The table below lists the bulk modulus and volume per atom of 8 crystals of space group P4/mmm, calculated with r2SCAN in GPAW. No calculation was needed for the mean atomic mass, which is obtained from the formula.

```json
[
  {"crystal": "LiMg", "bulk modulus (GPa)": 26.2, "mean atomic mass (u)": 15.6, "volume per atom (Å³)": 20.344},
  {"crystal": "NaLiCl2", "bulk modulus (GPa)": 31.7, "mean atomic mass (u)": 25.2, "volume per atom (Å³)": 19.639},
  {"crystal": "Mg4SiGe", "bulk modulus (GPa)": 58.9, "mean atomic mass (u)": 33.0, "volume per atom (Å³)": 21.395},
  {"crystal": "TiAl", "bulk modulus (GPa)": 122.6, "mean atomic mass (u)": 37.4, "volume per atom (Å³)": 16.054},
  {"crystal": "GeSnS2", "bulk modulus (GPa)": 63.3, "mean atomic mass (u)": 63.9, "volume per atom (Å³)": 22.096},
  {"crystal": "NaSb", "bulk modulus (GPa)": 36.8, "mean atomic mass (u)": 72.4, "volume per atom (Å³)": 25.696},
  {"crystal": "LiPb", "bulk modulus (GPa)": 35.6, "mean atomic mass (u)": 107.1, "volume per atom (Å³)": 22.254},
  {"crystal": "NaPb", "bulk modulus (GPa)": 28.4, "mean atomic mass (u)": 115.1, "volume per atom (Å³)": 27.747}
]
```

As the volume per atom becomes larger, the mean atomic mass mostly becomes higher too, with some exceptions. The trend does not hold everywhere. Compare LiMg and TiAl, with a volume per atom of 20.344 Å³ and 16.054 Å³ respectively. Although LiMg has the larger volume per atom, its mean atomic mass of 15.6 u is lower than the 37.4 u found for TiAl. With a volume per atom of 22.096 Å³, GeSnS2 is very close to LiPb (22.254 Å³), but the mean atomic mass differs markedly between the two (63.9 u against 107.1 u).